## Density of states near the Fermi level and degree of spin polarisation near the Fermi level in crystals that contain iron

This table gives calculated density of states near the Fermi level and degree of spin polarisation near the Fermi level of 7 crystals that contain iron. The calculations were done with revPBE in FLEUR. The calculations start from structures that had already been relaxed with PBE.

<table>
<tr><th>crystal</th><th>structure</th><th>DOS within 0.2 eV of the Fermi level (states/eV per atom)</th><th>degree of spin polarisation (%)</th></tr>
<tr><td>Mn2FeSn</td><td>Heusler</td><td>0.52</td><td>19.7</td></tr>
<tr><td>FePd</td><td>R-3m</td><td>0.91</td><td>68.8</td></tr>
<tr><td>Fe2Ni3Pt3</td><td>Cmmm</td><td>0.78</td><td>54.6</td></tr>
<tr><td>Fe3W3Sn2</td><td>P-6m2</td><td>0.49</td><td>8.6</td></tr>
<tr><td>Fe3Si</td><td>Pm-3n</td><td>0.77</td><td>10.5</td></tr>
<tr><td>Fe3NiPdPt</td><td>Pmm2</td><td>0.59</td><td>47.1</td></tr>
<tr><td>Cr3Fe3Sn2</td><td>P-6m2</td><td>0.69</td><td>24.2</td></tr>
</table>

For most crystals, the higher the degree of spin polarisation near the Fermi level, the higher the density of states near the Fermi level. Compare Fe3NiPdPt and Fe3Si. With 47.1 %, the degree of spin polarisation near the Fermi level of Fe3NiPdPt is higher than the 10.5 % of Fe3Si, yet its density of states near the Fermi level, 0.59 states/eV per atom, is lower than 0.77 states/eV per atom. Averaged over the 3 crystals that contain tin, the degree of spin polarisation near the Fermi level is 17.5 %. For the remaining crystals it is 45.2 %. The highest degree of spin polarisation near the Fermi level belongs to FePd with 68.8 %, the lowest degree of spin polarisation near the Fermi level to Fe3W3Sn2 with 8.6 %.